This table contains 6 point defects in crystals that contain lithium together with their defect formation energy, maximum shift of a host atom and outward shift of the neighbours. None of the values were taken from elsewhere, since I calculated all of them with AM05 in SIESTA.

<table>
<tr><th>crystal</th><th>crystal structure</th><th>defect</th><th>defect formation energy (eV)</th><th>max. shift of a host atom (Å)</th><th>mean outward shift of neighbours (Å)</th></tr>
<tr><td>Li6BrClO2</td><td>P4/mmm</td><td>Li vacancy (2-fold site), cell of 29 atoms</td><td>3.922</td><td>0.117</td><td>0.1</td></tr>
<tr><td>Li6SbAs</td><td>R-3m</td><td>Sb vacancy, cell of 31 atoms</td><td>3.613</td><td>0.199</td><td>0.0</td></tr>
<tr><td>LiHg</td><td>CsCl type</td><td>Hg vacancy, cell of 31 atoms</td><td>1.635</td><td>0.100</td><td>-0.1</td></tr>
<tr><td>Li4In2CdPd</td><td>R3m</td><td>Cd vacancy, cell of 31 atoms</td><td>1.063</td><td>0.153</td><td>0.0</td></tr>
<tr><td>LiAl</td><td>I4_1/amd</td><td>Al vacancy, −0.75% biaxial strain in the (001) plane, cell of 31 atoms</td><td>0.926</td><td>0.346</td><td>-0.2</td></tr>
<tr><td>LiMgSb</td><td>half-Heusler</td><td>Mg-on-Li antisite, cell of 48 atoms</td><td>0.481</td><td>0.223</td><td>0.1</td></tr>
</table>

I found the highest defect formation energy for the Li vacancy in Li6BrClO2, at 3.922 eV, while the lowest belongs to the Mg-on-Li antisite in LiMgSb, at 0.481 eV. There is a rough trend in the table. The crystals with a larger maximum shift of a host atom usually have a lower defect formation energy. For the Li vacancy in Li6BrClO2 and the Hg vacancy in LiHg, the relation is reversed. The maximum shift of a host atom of the Li vacancy in Li6BrClO2 is larger (0.117 Å against 0.100 Å), but its defect formation energy is higher (3.922 eV against 1.635 eV).